The table lists density of states near the Fermi level and distance to the site's neighbours for 6 point defects in crystals that contain nickel. All values were calculated with WC in SIESTA.

\begin{tabular}{lrrrr}
\hline
crystal & crystal structure & defect & DOS within 0.4 eV of the Fermi level (states/eV per atom) & mean distance to neighbours (Å) \\
\hline
TiNi2PdSi4 & Pm & 25\% Al & 0.6 & 2.664 \\
Co3Ni4Pt & P4/mmm & 25\% Cu & 1.2 & 2.578 \\
NiSb3 & Im-3 & 25\% Fe & 0.4 & 2.524 \\
FeNi & Fmmm & 25\% Cu & 0.8 & 2.492 \\
Co3Ni2Cu & P-3m1 & 16.7\% Fe & 1.0 & 2.478 \\
SrNi4O8 & R-3m & 25\% Co & 0.6 & 1.879 \\
\hline
\end{tabular}

Sorting by density of states near the Fermi level does not bring out any clear order in distance to the site's neighbours. The density of states near the Fermi level ranges from 0.4 states/eV per atom for NiSb3 with 25% Fe to 1.2 states/eV per atom for Co3Ni4Pt with 25% Cu.